Calculated volume per atom and formation energy of crystals that contain iridium

For 11 crystals that contain iridium, the volume per atom and formation energy were calculated with PBE+U using VASP 6.6.1, and the results are given below. The mean atomic mass is not a calculated result but follows directly from the chemical formula.

```
crystal      structure  mean atomic mass (u)  volume per atom (Å³)  formation energy (eV/atom)
Mn2Ni2Ir2O9      P-3c1                    50                 10.86                      -1.381
CoPt2IrO6         Cmmm                    74                 11.49                      -1.014
Sr2CoIrO6          P-1                    52                 12.69                      -2.125
GdIr3SiB3       P6_3/m                    99                 12.97                      -0.298
Ba3Mn2IrO9        R-3m                    57                 14.16                      -2.332
Eu4Rh3Ir7B4       R-3m                   128                 15.75                      -0.475
Eu2Al9Ir3         Cmcm                    80                 17.56                      -0.715
Eu2IrRuGe2      Pmc2_1                   124                 20.41                      -0.450
Gd2IrGe3      P6_3/mmc                   121                 21.05                      -0.759
EuInIr            Pnma                   153                 23.65                      -0.411
Pr4Eu3Ir3       P6_3mc                   160                 30.64                      -0.398
```

For most crystals in the table, a higher mean atomic mass is accompanied by a larger volume per atom. One deviation is found for Eu4Rh3Ir7B4 and Gd2IrGe3. The mean atomic mass is 128 u for Eu4Rh3Ir7B4 and 121 u for Gd2IrGe3, while the volume per atom is 15.75 Å³ and 21.05 Å³, so the volume per atom of Eu4Rh3Ir7B4 is smaller despite its higher mean atomic mass. Of all entries, Pr4Eu3Ir3 has the largest volume per atom, at 30.64 Å³, and Mn2Ni2Ir2O9 the smallest, at 10.86 Å³.